**Minimum direct gaps of crystals of three elements**

Table 1 lists the minimum direct gaps of 18 crystals of three elements, calculated at the HSE06 level with VASP 6.6.1. Prior to these calculations, all structures were relaxed with r2SCAN. The mean atomic mass is not a calculated quantity but follows directly from the chemical formula.

| crystal | structure | mean atomic mass (u) | minimum direct gap (eV) |
|---|---|---|---|
| CaTiO3 | cubic perovskite | 27 | 3.881 |
| Si3GeC2 | Cc | 30 | 0.850 |
| Y2Ti2O7 | Fd-3m | 35 | 4.399 |
| SrHF | P4/nmm | 36 | 3.992 |
| NbGaO4 | C2/m | 38 | 5.426 |
| CsLi2Cl3 | Cmcm | 42 | 6.921 |
| TiSnO3 | P2_1/m | 43 | 3.275 |
| NaSrP | half-Heusler | 47 | 2.534 |
| Hf3Si3N8 | P31c | 52 | 3.754 |
| LaAlS3 | cubic perovskite | 52 | 1.223 |
| InAsS4 | I-4 | 53 | 3.429 |
| Ca5Se4S | Immm | 55 | 3.344 |
| HfNiO3 | R3c | 57 | 5.222 |
| Si3GeSn2 | Imm2 | 66 | 1.266 |
| Ba3Ta2O8 | R-3m | 69 | 6.138 |
| SnPbO3 | cubic perovskite | 75 | 4.164 |
| Cd4Se3S | P4/mmm | 90 | 1.236 |
| ZrGaAu | half-Heusler | 119 | 1.014 |

No clear relation between mean atomic mass and minimum direct gap is apparent in this table. For the 7 entries that contain oxygen, the mean minimum direct gap is 4.644 eV, against 2.688 eV for the others. The minimum direct gap ranges from 0.850 eV for Si3GeC2 to 6.921 eV for CsLi2Cl3.